This table presents the band gap and electron affinity of 8 single layers. The values were computed with SCAN using GPAW 26.7.0. All calculations start from geometries that had been relaxed with PBE.

```
crystal  band gap (eV)  electron affinity (eV)
InSe               1.7                    4.51
InS                2.0                    4.66
GeS                2.0                    3.34
Pb2SO              1.5                    2.91
InTe               1.6                    4.05
SnPS3              1.8                    4.23
CdSnI4             2.2                    3.85
SnPbI4             2.4                    3.96
```

The band gap ranges from 1.5 eV for Pb2SO to 2.4 eV for SnPbI4. Within this set, the band gap does not follow the electron affinity in any recognizable way. Averaged over the 3 crystals that contain tin, the band gap is 2.1 eV. For the remaining crystals the average is 1.8 eV.